## Table of density of states near the Fermi level and mean nearest-neighbour distance for crystals of space group P6_3/mmc that contain tellurium

Using VASP 6.6.1 with PBEsol, density of states near the Fermi level and mean nearest-neighbour distance were computed for 15 crystals of space group P6_3/mmc that contain tellurium, and these values make up the table below.

```
crystal   DOS within 0.2 eV of the Fermi level (states/eV per atom)  mean nearest-neighbour distance (Å)
BaTaTe3                                                       0.434                               2.9801
Zr2TeC                                                        0.237                               2.4930
SrSnTe3                                                       0.685                               3.1430
ScTe                                                          0.527                               2.8771
MgTe2                                                         0.180                               2.8371
NiTe                                                          0.585                               2.5809
FeTe                                                          1.269                               2.5236
HgTe                                                          0.541                               2.8037
TaPbTe3                                                       0.585                               2.9317
SrTaTe3                                                       0.451                               2.9626
Mg2AsTe2                                                      0.685                               2.8263
BaZrTe3                                                       0.410                               3.0645
MnTe                                                          0.708                               2.7437
CaTaTe3                                                       0.503                               2.9454
SbTe                                                          0.722                               3.0364
```

Comparing mean nearest-neighbour distance with density of states near the Fermi level row by row, no consistent pattern appears.